**The calculated formation energy and mean nearest-neighbour distance of a set of crystals that contain silver**

What follows is a set of 10 crystals that contain silver, with the formation energy and mean nearest-neighbour distance of each worked out by calculation with AM05 in VASP 6.6.1.

\begin{tabular}{lrr}
\hline
crystal & formation energy (eV/atom) & mean nearest-neighbour distance (Å) \\
\hline
AgSn3 (I4/mmm) & 0.06 & 3.1880 \\
Ag3Au (P-6m2) & -0.02 & 2.8490 \\
Al3Ag (I4/mmm) & 0.02 & 2.8463 \\
TiAg3 (P6\_3/mmc) & 0.11 & 2.8389 \\
InAgSe2 (R-3m) & -0.31 & 2.7922 \\
AgPt3 (Cu3Au type) & 0.03 & 2.7772 \\
AgPt (Pmmn) & 0.00 & 2.7392 \\
Na3Tl2Ag3Se4 (Cm) & -0.46 & 2.7174 \\
AgHgSI (Pmma) & -0.22 & 2.5598 \\
CuAg2 (I4/mcm) & 0.12 & 2.5516 \\
\hline
\end{tabular}

Of all the crystals here, AgSn3 has the largest mean nearest-neighbour distance, at 3.1880 Å, and CuAg2 the smallest mean nearest-neighbour distance, at 2.5516 Å. In this table, the mean nearest-neighbour distance does not rise or fall in any consistent way with the formation energy.